Computed energy above the bulk, ionisation energy and electron affinity for sheets that contain tellurium

For 7 sheets that contain tellurium, the table gives the energy above the bulk, ionisation energy and electron affinity as obtained from rev-vdW-DF2 calculations carried out with VASP 6.6.1.

| crystal | form | energy above the bulk (J/m²) | ionisation energy (eV) | electron affinity (eV) |
|---|---|---|---|---|
| CdMoTeO6 | 2 layers | 0.453 | 8.20 | 5.16 |
| BiSbTeSe2 | 2 layers | 0.356 | 5.56 | 5.02 |
| Sb4Te3Se3 | 2 layers | 0.356 | 5.16 | 4.85 |
| SnTe | 3 layers | 0.302 | 4.41 | 4.35 |
| GeSnTeSe | 4 layers | 0.520 | 4.83 | 4.21 |
| MoTe2 | 2 layers | 0.369 | 5.07 | 4.07 |
| WMoTe2S2 | single layer | 0.325 | 5.27 | 3.94 |

For these crystals, the electron affinity and the energy above the bulk appear to be unrelated. The highest energy above the bulk in the table belongs to GeSnTeSe (0.520 J/m²), the lowest to SnTe (0.302 J/m²).